Listed below are 15 crystals that contain cadmium together with their volume per atom and band gap. These quantities were computed with LDA, and the calculations were run in Quantum ESPRESSO. The column for mean atomic mass is derived from the composition of each crystal rather than from the calculations.

```
crystal,structure,mean atomic mass (u),volume per atom (Å³),band gap (eV)
MgCdSe2,P3m1,73.66,26.1,1.2
CdCu2SiTe4,I-42m,97.25,26.7,0.4
HfCdN2,I4_1/amd,79.73,12.3,0.6
BaCd2Sb2,P-3m1,121.13,30.3,0.0
Mg4CdHgO6,P2/m,42.18,10.4,1.2
CdPbTeSe,P3m1,131.55,34.0,0.4
ZnCdHgSe3,P3m1,102.55,25.5,0.0
CdTiO3,R-3,41.65,11.4,3.0
ZnCd2Te2S,Imm2,96.24,27.8,0.5
CdSb,Pbca,117.09,27.4,0.0
VCd2AsO7,Cm,42.06,13.4,2.9
ZnCdTe2,P3m1,108.25,30.0,0.7
BaCd2P2,P-3m1,84.82,24.0,0.7
Cd2SeS,P4/mmm,83.96,20.4,0.0
MgCd3Te4,P-4m2,108.99,32.8,1.0
```

The table shows a tendency for the band gap to decrease as the mean atomic mass increases, such that crystals with a higher mean atomic mass mostly have a smaller band gap. MgCd3Te4 and Cd2SeS do not follow the tendency. The mean atomic mass is 108.99 u for MgCd3Te4 and 83.96 u for Cd2SeS, so higher for MgCd3Te4, while the band gap of MgCd3Te4 (1.0 eV) is larger than that of Cd2SeS (0.0 eV).